# Results for crystals of space group R3: minimum direct gaps

Listed here are minimum direct gaps for 11 crystals of space group R3. They were obtained from calculations with GPAW at the HSE06@PBE level. Structures were taken from a prior relaxation with LDA. Mean atomic masses follow from the formula of each crystal and are not results of the calculations.

| crystal | mean atomic mass (u) | minimum direct gap (eV) |
|---|---|---|
| Al5GaN6 | 24.06 | 5.28 |
| Si3Ge3N8 | 29.59 | 4.82 |
| MgZnGe2O6 | 33.09 | 5.28 |
| Al2GaInO6 | 33.45 | 5.03 |
| Zr3Si3N8 | 33.57 | 3.89 |
| MgZnSn2O6 | 42.31 | 4.21 |
| Al2GaInS6 | 43.09 | 2.96 |
| AlIn3O6 | 46.74 | 3.63 |
| Li7TaSe6 | 50.24 | 1.71 |
| GaIn3O6 | 51.02 | 3.20 |
| Al2GaInSe6 | 71.23 | 1.29 |

There is a tendency for the minimum direct gap to be smaller in crystals whose mean atomic mass is higher, with some exceptions. The tendency does not hold for MgZnGe2O6 compared with Si3Ge3N8. With a higher mean atomic mass (33.09 u, against 29.59 u for Si3Ge3N8), MgZnGe2O6 has a larger minimum direct gap, 5.28 eV against 4.82 eV. In the series Al2GaInO6 5.03 eV, Al2GaInS6 2.96 eV, Al2GaInSe6 1.29 eV, where one element is replaced by the next heavier member of its group, the minimum direct gap falls monotonically.